A table of crystals that contain nickel with their product of resistivity and mean free path and phonon-limited resistivity at 300 K

Here are 6 crystals that contain nickel together with their product of resistivity and mean free path and phonon-limited resistivity at 300 K. These values are calculated, not measured: the method is r2SCAN, and the program is the unnamed code.

| crystal | resistivity × mean free path (×10⁻¹⁶ Ω m²) | resistivity from phonons at 300 K (μΩ cm) |
|---|---|---|
| NbNiGe (P6_3mc) | 21.988 | 45.7 |
| TaNiGe (P6_3mc) | 22.337 | 35.6 |
| Ni4Mo (I4/m) | 10.895 | 33.6 |
| NiPtMo2 (Pmm2) | 9.095 | 20.4 |
| NbNi3 (I4/mmm) | 13.346 | 11.0 |
| Al5Ni (C2/m) | 8.969 | 7.2 |

Reading down the product of resistivity and mean free path column, TaNiGe has the largest value at 22.337 ×10⁻¹⁶ Ω m², and Al5Ni has the smallest at 8.969 ×10⁻¹⁶ Ω m². Now compare phonon-limited resistivity at 300 K with product of resistivity and mean free path. On the whole, the crystals with a higher phonon-limited resistivity at 300 K are also the ones whose product of resistivity and mean free path is larger. Compare NbNiGe and TaNiGe. NbNiGe has the higher phonon-limited resistivity at 300 K, 45.7 μΩ cm against 35.6 μΩ cm. But its product of resistivity and mean free path, 21.988 ×10⁻¹⁶ Ω m², is smaller than the 22.337 ×10⁻¹⁶ Ω m² of TaNiGe.